## Formation energy, volume per atom and minimum direct gap of crystals that contain tellurium

The values in the following table, the formation energy, volume per atom and minimum direct gap of 8 crystals that contain tellurium, were obtained from PBEsol calculations in GPAW 26.7.0.

```
crystal      structure  formation energy (eV/atom)  volume per atom (Å³)  minimum direct gap (eV)
Y2TeO6             R-3                     −2.5352                 16.99                    3.122
Sr2WTeO8           I-4                     −2.2709                 14.49                    3.049
Be2CdTe3          C222                     −0.1665                 23.26                    1.591
Be4HgTe5         I-4m2                     −0.2869                 24.28                    1.435
AlGaCdTe2S2         C2                     −0.5767                 26.76                    1.193
MgZn5Te3Se3       P3m1                     −0.5927                 25.76                    0.689
CaLi3GaTe4       P-43m                     −0.7136                 29.24                    0.615
Pb2TeSe             Cm                     −0.4398                 30.76                    0.359
```

Crystals with a larger minimum direct gap tend to have a smaller volume per atom. One exception is Y2TeO6, which has a larger minimum direct gap than Sr2WTeO8 (3.122 eV against 3.049 eV) but a larger volume per atom (16.99 Å³ against 14.49 Å³). The volume per atom ranges from 14.49 Å³ for Sr2WTeO8 up to 30.76 Å³ for Pb2TeSe.